The table lists the ionisation energy and net spin moment per atom of 9 films with (100) faces, calculated with PBEsol in the unnamed code.

| crystal | crystal structure | film | ionisation energy (eV) | net moment per atom (μB) |
|---|---|---|---|---|
| Li10V3Al5Co2O20(100) | – | 10 Å, Co at the surface | 3.61 | 0.3 |
| Sr2FeClO3(100) | P4/nmm | 3.9 Å | 4.48 | 0.7 |
| Li2VAlO4(100) | Pmmn | 8.1 Å | 2.54 | 0.2 |
| TaCrO4(100) | Pmn2_1 | 4.5 Å | 5.33 | 0.5 |
| TiCrO4(100) | Pmn2_1 | 4.4 Å | 5.15 | 0.3 |
| K4IrO4(100) | I4/m | 15.6 Å | 1.51 | 0.3 |
| V2CuO6(100) | P-1 | 3.5 Å | 6.45 | 0.1 |
| LuCrO3(100) | Pnma | 5.5 Å | 4.00 | 0.6 |
| CeYAg2Se4(100) | C2/m | 12.3 Å | 3.82 | 0.1 |

Among the 3 crystals that contain vanadium, the net spin moment per atom averages 0.2 μB, and among the others it averages 0.4 μB. Here the ionisation energy and the net spin moment per atom do not vary together in any recognizable way.